Results for crystals of space group P4/mmm: net spin moment per atom and degree of spin polarisation near the Fermi level

This table contains 10 crystals of space group P4/mmm. Their net spin moment per atom and degree of spin polarisation near the Fermi level were not taken from experiment but calculated with PBE in GPAW 26.7.0. The mean atomic mass is not a calculated result but follows directly from the chemical formula.

```
crystal,net moment per atom (μB),degree of spin polarisation (%),mean atomic mass (u)
Sr2TiCrO6,0.2,99.9,37.11
Ca2TiCrO6,0.2,99.6,27.60
Ba2TiCrO6,0.2,100.0,47.05
Mg2TiCrO6,0.2,99.6,24.45
Mn2PdRh,2.2,44.5,79.80
FeNiAu2,0.8,46.2,127.12
MnAl2Fe,0.6,75.0,41.19
Co3Cu,1.2,71.5,60.09
LaVSO2,0.3,54.6,50.78
FeSn2,0.6,44.7,97.75
```

Of all entries, Ba2TiCrO6 has the highest degree of spin polarisation near the Fermi level, at 100.0 %, and Mn2PdRh the lowest, at 44.5 %. Crystals with a higher degree of spin polarisation near the Fermi level tend to have a smaller net spin moment per atom.

Against this tendency, the net spin moment per atom of Co3Cu (1.2 μB) is larger than that of FeSn2 (0.6 μB), even though the degree of spin polarisation near the Fermi level of Co3Cu (71.5 %) is higher than that of FeSn2 (44.7 %). A similar degree of spin polarisation near the Fermi level does not imply a similar net spin moment per atom, as seen for Mn2PdRh (44.5 %, 2.2 μB) and FeSn2 (44.7 %, 0.6 μB).